Crystals that contain silicon: calculated densities of states near the Fermi level

I ran MS2 calculations in GPAW for 9 crystals that contain silicon, and the table below gives the densities of states near the Fermi level that came out of them. I should add that the structures used here had already been relaxed with PBE. I included the mean atomic mass, though it comes from the formula alone and not from the calculations.

```json
[
  {"crystal": "SiGe2Pb3 (P3m1)", "DOS within 0.2 eV of the Fermi level (states/eV per atom)": 0.14, "mean atomic mass (u)": 132},
  {"crystal": "Pt2SiGe (Pmc2_1)", "DOS within 0.2 eV of the Fermi level (states/eV per atom)": 0.24, "mean atomic mass (u)": 123},
  {"crystal": "PtSi (Pnma)", "DOS within 0.2 eV of the Fermi level (states/eV per atom)": 0.23, "mean atomic mass (u)": 112},
  {"crystal": "CoNiIr2Si4 (Pm)", "DOS within 0.2 eV of the Fermi level (states/eV per atom)": 0.29, "mean atomic mass (u)": 77},
  {"crystal": "SiSn (P-3m1)", "DOS within 0.2 eV of the Fermi level (states/eV per atom)": 0.24, "mean atomic mass (u)": 73},
  {"crystal": "Ni2SiGe (Pmc2_1)", "DOS within 0.2 eV of the Fermi level (states/eV per atom)": 0.29, "mean atomic mass (u)": 55},
  {"crystal": "Ti3Co3Si2Ge (P-6)", "DOS within 0.2 eV of the Fermi level (states/eV per atom)": 0.61, "mean atomic mass (u)": 50},
  {"crystal": "ZnSiAsP (R3m)", "DOS within 0.2 eV of the Fermi level (states/eV per atom)": 0.23, "mean atomic mass (u)": 50},
  {"crystal": "Co2NiSi6 (P-3m1)", "DOS within 0.2 eV of the Fermi level (states/eV per atom)": 0.22, "mean atomic mass (u)": 38}
]
```

Between the mean atomic mass and the density of states near the Fermi level I can see no clear relation in this table. Ti3Co3Si2Ge comes out with the highest density of states near the Fermi level in the table (0.61 states/eV per atom), and SiGe2Pb3 with the lowest density of states near the Fermi level (0.14 states/eV per atom). The mean density of states near the Fermi level is 0.37 states/eV per atom for the 3 crystals that contain cobalt and 0.23 states/eV per atom for all the others.